**Transverse speed of sound, mean nearest-neighbour distance and longitudinal speed of sound of crystals that contain carbon**

This entry collects 8 crystals that contain carbon. For each one I list the transverse speed of sound, mean nearest-neighbour distance and longitudinal speed of sound, calculated in SevenNet 0.13.0 at the SevenNet-l3i5 level.

| crystal | structure | transverse speed of sound (km/s) | mean nearest-neighbour distance (Å) | longitudinal speed of sound (km/s) |
|---|---|---|---|---|
| SrNb2C2 | P2/m | 1.92 | 2.264 | 4.778 |
| Si2Ge2PbC | Imm2 | 1.96 | 2.124 | 4.033 |
| Si4Ge3C | P-43m | 3.13 | 2.127 | 5.908 |
| TiCrAsC | R3m | 3.16 | 2.165 | 6.402 |
| Ti3Ta3Al2C4 | P3m1 | 3.23 | 2.269 | 6.009 |
| ZrHfCN | P2/m | 3.67 | 2.294 | 6.444 |
| Si8Ge3C5 | Pm | 3.71 | 1.925 | 7.203 |
| SiC | R3m | 6.28 | 1.895 | 10.822 |

SiC has the highest transverse speed of sound in the table (6.28 km/s), and SrNb2C2 has the lowest transverse speed of sound (1.92 km/s). Crystals with a higher longitudinal speed of sound mostly have a higher transverse speed of sound as well, though not in every case. One exception is SrNb2C2: its longitudinal speed of sound is higher than that of Si2Ge2PbC (4.778 km/s against 4.033 km/s), yet its transverse speed of sound is lower (1.92 km/s against 1.96 km/s).